# Table of distance to the site's neighbours and change in volume per atom for aluminium-doped crystals

For 13 aluminium-doped crystals, the distance to the site's neighbours and change in volume per atom given below were calculated with PBEsol using GPAW.

| crystal | crystal structure | defect | mean distance to neighbours (Å) | change in volume (%) |
|---|---|---|---|---|
| Si6SnC | P1 | Al-doped, cell of 32 atoms | 2.51 | -1.9 |
| CdSnAs2 | R-3m | Al-doped, cell of 28 atoms | 2.67 | -1.0 |
| KCd13 | Fm-3c | Al-doped, cell of 28 atoms | 2.91 | -1.0 |
| MgGa3 | P6_3/mmc | Al-doped, cell of 24 atoms | 2.93 | -0.4 |
| Au | fcc | Al-doped, cell of 27 atoms | 2.86 | -0.4 |
| Be4GaRe | F-43m | Al-doped, cell of 24 atoms | 2.59 | -0.3 |
| Li2ZnCdP2 | R3m | Al-doped, +2% biaxial strain in the (0001) plane, cell of 24 atoms | 2.48 | 0.1 |
| Si4GeC3 | Pmm2 | Al-doped, cell of 32 atoms | 2.02 | 0.4 |
| SiGe5 | C2/m | Al-doped, cell of 24 atoms | 2.45 | 0.5 |
| Si11Ge | P3m1 | Al-doped, cell of 48 atoms | 2.42 | 0.5 |
| TiSiC2 | P3m1 | Al-doped, cell of 36 atoms | 2.04 | 0.6 |
| Si5Ge | I-4m2 | Al-doped, cell of 30 atoms | 2.44 | 0.9 |
| NaH | rock salt | Al-doped, cell of 32 atoms | 2.42 | 3.0 |

Of the crystals listed, Al-doped NaH has the largest change in volume per atom (3.0 %) and Al-doped Si6SnC the smallest change in volume per atom (-1.9 %). A larger distance to the site's neighbours tends to go with a smaller change in volume per atom. Although the distance to the site's neighbours of Al-doped Si5Ge is larger than that of Al-doped Si4GeC3 (2.44 Å against 2.02 Å), its change in volume per atom is larger (0.9 % against 0.4 %). The tendency likewise fails for Al-doped MgGa3 and Al-doped Si6SnC, since Al-doped MgGa3 combines the larger distance to the site's neighbours, 2.93 Å against 2.51 Å, with a larger change in volume per atom, -0.4 % against -1.9 %. The distance to the site's neighbours of Al-doped Si6SnC (2.51 Å) is close to that of Al-doped Li2ZnCdP2 (2.48 Å), while the change in volume per atom is -1.9 % and 0.1 % respectively.